The table lists the volume per atom and density of 10 crystals of space group P3m1, calculated with r2SCAN+D3(BJ) in VASP 6.6.1.

\begin{tabular}{lrr}
\hline
crystal & volume per atom (Å³) & density (g/cm³) \\
\hline
TaWTe2Se2 & 23.82 & 9.0 \\
MgHg2SnO5 & 13.58 & 8.5 \\
PdTeSe & 21.85 & 7.9 \\
Al2GaBi3 & 31.94 & 6.5 \\
SnSbBr & 32.30 & 5.5 \\
GaIn3Te2Se2 & 31.39 & 5.5 \\
Ga2In2TeSe3 & 28.54 & 5.3 \\
GaInSe2 & 26.99 & 5.3 \\
GeSiC2 & 11.09 & 4.7 \\
Zn3In2S6 & 21.22 & 4.4 \\
\hline
\end{tabular}

- For these crystals, the volume per atom and the density appear unrelated.
- Dividing the mean atomic mass (in u) by the volume per atom (in Å³) and multiplying by 1.6605 yields the density in g/cm³.
- In this set, Zn3In2S6 has the lowest density, 4.4 g/cm³, and TaWTe2Se2 the highest, 9.0 g/cm³.